The table below lists the work function, density of states near the Fermi level and surface energy of 18 films with (100) faces, all calculated with PBE in SIESTA 5.4.2.

```
crystal        crystal structure    film  work function (eV)  DOS within 0.2 eV of the Fermi level (states/eV per atom)  surface energy (J/m²)
Ti4O5(100)                  I4/m  13.3 Å               2.240                                                      0.447                   1.38
HfTiN(100)                  Cmmm  13.9 Å               2.938                                                      0.632                   2.22
W2Mo(100)                   C2/m   9.5 Å               3.380                                                      0.996                   3.81
W5Mo2(100)                  Fmmm   7.9 Å               3.546                                                      0.957                   4.00
LaAl3Au(100)                I4mm   6.6 Å               3.577                                                      0.584                   1.30
TiSi2(100)                  Fddd   7.2 Å               3.629                                                      0.662                   2.18
Ti2AlAs(100)                Imm2   3.4 Å               3.738                                                      1.099                   1.46
TaVN2(100)                  Imm2   8.5 Å               3.857                                                      0.681                   3.24
Al2Pt(100)                I4/mcm  15.2 Å               3.926                                                      0.427                   1.50
LaIrSi3(100)                I4mm   4.3 Å               3.932                                                      0.657                   1.39
ReW4(100)                   C2/m  19.4 Å               3.950                                                      0.765                   3.71
TiAl3(100)                I4/mmm   7.8 Å               4.079                                                      0.622                   1.78
Mo3B2(100)                P4/mbm  12.1 Å               4.103                                                      0.554                   3.20
TiWO4(100)                  Cmmm   6.7 Å               4.515                                                      0.414                   0.70
Ir2SiGe(100)                P2_1   9.7 Å               4.552                                                      0.393                   1.10
Co2NiSi6(100)               Immm   5.7 Å               4.731                                                      0.497                   1.71
TaWO4(100)               P-42_1m   5.0 Å               4.852                                                      0.413                   1.46
IrO2(100)                 rutile  11.3 Å               5.851                                                      0.800                   2.10
```

There is a rough trend that the density of states near the Fermi level is higher where the surface energy is higher. Mo3B2(100) and Ti2AlAs(100) do not follow this. The surface energy of Mo3B2(100) is higher (3.20 J/m² versus 1.46 J/m²), but its density of states near the Fermi level of 0.554 states/eV per atom is lower than the 1.099 states/eV per atom of Ti2AlAs(100).